# Calculated mean nearest-neighbour distance, formation energy and lattice parameter b of crystals of space group P2/m that contain tellurium

Included here are 12 crystals of space group P2/m that contain tellurium, each with its mean nearest-neighbour distance, formation energy and lattice parameter b. The calculations were carried out in CP2K at the optB88-vdW level.

```
crystal       mean nearest-neighbour distance (Å)  formation energy (eV/atom)   b (Å)
CaYScTe2Se2                                 2.821                     −1.7311  4.2202
CaLuScTe2Se2                                2.806                     −1.6872  4.1831
CaScBiTe2Se2                                2.854                     −1.1631  4.3109
ZrHfTi2Te8                                  2.851                     −0.9094  3.9284
Pb4Te2SeS                                   3.146                     −0.5582  4.5246
ZrSnTe4                                     2.952                     −0.4795  4.0419
HfSnTe4                                     2.931                     −0.4626  4.0325
Sn4Te2SeS                                   3.076                     −0.3900  4.4270
ZnHgPb6Te8                                  2.996                     −0.3600  4.7077
Ge4Te2SeS                                   2.875                     −0.2027  4.1437
PdMoTe4                                     2.751                     −0.0712  3.7781
MoSnTe4                                     2.809                     −0.0504  3.7898
```

Sorting the table by lattice parameter b shows that the mean nearest-neighbour distance is mostly larger where the lattice parameter b is larger, though not in every case. One counter-example is CaYScTe2Se2, whose lattice parameter b of 4.2202 Å is larger than the 4.0325 Å of HfSnTe4. Even so, its mean nearest-neighbour distance is smaller, at 2.821 Å compared with 2.931 Å. Moving down the group in the series Ge4Te2SeS 4.1437 Å, Sn4Te2SeS 4.4270 Å, Pb4Te2SeS 4.5246 Å, the lattice parameter b goes up with each step. These calculations do not show whether all of these crystals can be made, and some of them exist only on paper.